## Computed change in volume per atom and substitution energy of selected phosphorus-doped crystals

Listed below are the change in volume per atom and substitution energy of 12 phosphorus-doped crystals. All values were calculated at the r2SCAN level, with VASP 6.6.1 used throughout.

```
crystal     crystal structure                     defect  change in volume (%)  substitution energy (eV)
TiN                 rock salt  P-doped, cell of 32 atoms                   3.9                       4.3
In2CdSe4                P-42m  P-doped, cell of 28 atoms                   0.1                       2.0
HfTaC2                 P4/mmm  P-doped, cell of 32 atoms                   2.9                       1.5
Si4GeC                   P3m1  P-doped, cell of 24 atoms                  -0.4                       1.2
Sn2TeS                   R-3m  P-doped, cell of 28 atoms                  -0.9                       1.1
Ta3Nb3B4C2              P-3m1  P-doped, cell of 36 atoms                   2.6                       0.7
Si7Sn                   P-43m  P-doped, cell of 32 atoms                  -0.7                       0.5
Si2Ge                    P3m1  P-doped, cell of 24 atoms                  -0.9                       0.4
Si3Ge                    Imm2  P-doped, cell of 32 atoms                  -0.8                       0.3
PdAs2                    Pa-3  P-doped, cell of 24 atoms                  -0.9                       0.0
AlGa4Sb5                   Cm  P-doped, cell of 30 atoms                  -2.4                      -0.3
BaRh2As2               I4/mmm  P-doped, cell of 25 atoms                  -0.8                      -0.4
```

Where the change in volume per atom is larger, the substitution energy is mostly higher too. Not every pair fits. For P-doped Si3Ge the change in volume per atom is -0.8 % and the substitution energy is 0.3 eV. For P-doped Sn2TeS they are -0.9 % and 1.1 eV. The substitution energy of P-doped Si3Ge is lower, although its change in volume per atom is larger. The largest change in volume per atom in the table is found for P-doped TiN (3.9 %), and the smallest for P-doped AlGa4Sb5 (-2.4 %). A mean change in volume per atom of 1.7 % is obtained for the 3 crystals that contain carbon, compared with -0.4 % for the rest. All defects are neutral. Their energies are given for atoms exchanged with the pure elements.